Overview of formation energy and band gap in crystals that contain selenium

The table lists the formation energy and band gap of 11 crystals that contain selenium, calculated with r2SCAN in GPAW. Values of mean atomic mass follow from each formula and are not outputs of the calculations.

| crystal | structure | mean atomic mass (u) | formation energy (eV/atom) | band gap (eV) |
|---|---|---|---|---|
| ZrSeO | half-Heusler | 62 | −1.68 | 1.263 |
| Mg3Zn3SeS5 | P3m1 | 42 | −1.30 | 2.404 |
| TaSeN | C2/m | 91 | −0.85 | 0.596 |
| ZnCd6HgSe8 | P1 | 98 | −0.70 | 0.887 |
| Pb8Se5S3 | P2/m | 134 | −0.67 | 0.593 |
| CdSe | P3_221 | 96 | −0.67 | 0.623 |
| GaSe | I4/mcm | 74 | −0.48 | 0.261 |
| CdPtTeSe | P4/mmm | 129 | −0.29 | 0.000 |
| Ge6SeS5 | P2/m | 56 | −0.16 | 0.000 |
| AgSbSeS | R3m | 85 | −0.12 | 0.928 |
| Cu2Ag2TeSe | P4mm | 92 | −0.06 | 0.000 |

In this table, the band gap tends to fall as the formation energy rises. The tendency does not hold for AgSbSeS and Pb8Se5S3. With −0.12 eV/atom against −0.67 eV/atom, AgSbSeS leads in formation energy, while its band gap of 0.928 eV is larger than the 0.593 eV of Pb8Se5S3.